### Calculated densities of states near the Fermi level for crystals of two elements

The table below lists densities of states near the Fermi level for 10 crystals of two elements. These are calculated values, obtained with PW91 using Quantum ESPRESSO. For the structures themselves, a relaxation with PBEsol was done first, and these calculations start from it. The average atomic mass is just a consequence of the composition, so it is not an output of the calculations.

```
crystal	structure	DOS within 0.2 eV of the Fermi level (states/eV per atom)	mean atomic mass (u)
YB6	Pm-3m	0.12	21.97
LaB6	Pm-3m	0.13	29.11
TiC	P6_3mc	0.12	29.94
RuB2	Pmmn	0.21	40.90
Mg3Sn	P6_3/mmc	0.47	47.91
ZrV9	P-6m2	1.77	54.97
NbP	WC type	0.27	61.94
AlRu	CsCl type	0.78	64.03
Sn5C3	P-43m	0.25	78.70
Nb5Te4	I4/m	0.59	108.33
```

The density of states near the Fermi level and the mean atomic mass broadly move together here. A higher density of states near the Fermi level usually means a higher mean atomic mass, though not in every case. The trend does not hold everywhere. ZrV9 has a higher density of states near the Fermi level than Sn5C3 (1.77 states/eV per atom vs. 0.25 states/eV per atom), and still its mean atomic mass (54.97 u) is lower than that of Sn5C3 (78.70 u). The mean density of states near the Fermi level is 0.15 states/eV per atom for the 3 crystals that contain boron and 0.61 states/eV per atom for all the others.